For 9 crystals of space group R-3m, the table gives the formation energy, density and mean nearest-neighbour distance as calculated with PET-OMat-S in UPET.

| crystal | formation energy (eV/atom) | density (g/cm³) | mean nearest-neighbour distance (Å) |
|---|---|---|---|
| MgZnSe2 | -0.797 | 5.085 | 2.71 |
| TaRu3 | -0.177 | 13.581 | 2.72 |
| Zr2V3Zn | -0.028 | 6.657 | 2.70 |
| KBiS2 | -0.800 | 4.655 | 2.96 |
| CuRh | 0.069 | 10.496 | 2.64 |
| LaScH6 | -0.480 | 4.432 | 2.14 |
| Co3Pd2Si10 | -0.356 | 5.256 | 2.34 |
| RbBiS2 | -0.774 | 5.063 | 2.99 |
| SnBi | 0.111 | 9.053 | 3.46 |

The crystals with a higher formation energy mostly also have a higher density. LaScH6 runs against this tendency: its formation energy is higher than that of MgZnSe2 (-0.480 eV/atom vs. -0.797 eV/atom), but its density is lower (4.432 g/cm³ vs. 5.085 g/cm³). Of all entries, TaRu3 has the highest density and LaScH6 the lowest density, with 13.581 g/cm³ and 4.432 g/cm³.